### Crystals of space group Pm-3m: refractive index, band gap, volume per atom and density

For 11 crystals of space group Pm-3m the calculated refractive index, band gap, volume per atom and density are given below. The calculations used r2SCAN and were run in the unnamed plane-wave code.

| crystal | long-wavelength refractive index | band gap (eV) | volume per atom (Å³) | density (g/cm³) |
|---|---|---|---|---|
| Mg3ZnO4 | 1.85 | 3.050 | 9.4 | 4.5 |
| Li4Br3Cl | 1.76 | 6.154 | 19.7 | 3.2 |
| BaSr3O4 | 1.90 | 2.932 | 18.3 | 5.3 |
| NaLi3F4 | 1.39 | 8.947 | 9.3 | 2.7 |
| Sr4Te3S | 2.25 | 2.291 | 35.4 | 4.5 |
| Ag4Br3Cl | 2.25 | 1.213 | 23.5 | 6.2 |
| Li4Cl3F | 1.62 | 6.628 | 14.9 | 2.1 |
| Mg4TeSe3 | 2.49 | 1.854 | 22.0 | 4.3 |
| Li4BrCl3 | 1.71 | 6.847 | 17.7 | 2.5 |
| Cs3RbH4 | 1.68 | 2.200 | 31.3 | 3.2 |
| Li4ClF3 | 1.49 | 8.469 | 10.6 | 2.4 |

The refractive index is highest for Mg4TeSe3, with 2.49, and lowest for NaLi3F4, with 1.39. There is a tendency for the band gap to go down as the refractive index goes up, with some exceptions. Compare Mg3ZnO4 and Cs3RbH4: refractive index 1.85 and 1.68, band gap 3.050 eV and 2.200 eV. Here the crystal with the higher refractive index has the larger band gap, against the trend. Taking the 3 crystals that contain fluorine separately, their mean refractive index comes to 1.50, while the others average 1.99. With refractive indices of 1.71 and 1.68, Li4BrCl3 and Cs3RbH4 are close in refractive index, yet the band gap is 6.847 eV for Li4BrCl3 and 2.200 eV for Cs3RbH4.